Here we give the band gaps of 9 crystals that contain oxygen. The values come from B3LYP calculations in VASP 6.6.1. The structures used here come from an earlier relaxation with PBE. Unlike the other columns, the mean atomic mass follows directly from the formula.

| crystal | mean atomic mass (u) | band gap (eV) |
|---|---|---|
| KSrCO3F (P-6m2) | 29.39 | 6.059 |
| TiO2 (P6_222) | 26.62 | 5.122 |
| PbZrO3 (cubic perovskite) | 69.28 | 3.954 |
| WO3 (ReO3 type) | 57.96 | 1.991 |
| ScAlN2O8 (C2) | 19.00 | 6.147 |
| TiSn3O8 (I-42m) | 44.33 | 3.410 |
| TiSnPb2O6 (P4mm) | 67.70 | 3.654 |
| GeO2 (Pbcn) | 34.88 | 3.543 |
| AlGaN2O8 (C2) | 21.06 | 6.481 |

As a rule, the band gap is smaller where the mean atomic mass is higher. The rule does not always hold. Compare PbZrO3 and TiSn3O8: mean atomic mass 69.28 u and 44.33 u, band gap 3.954 eV and 3.410 eV. Here the crystal with the higher mean atomic mass has the larger band gap, against the trend. The band gap ranges from 1.991 eV for WO3 to 6.481 eV for AlGaN2O8.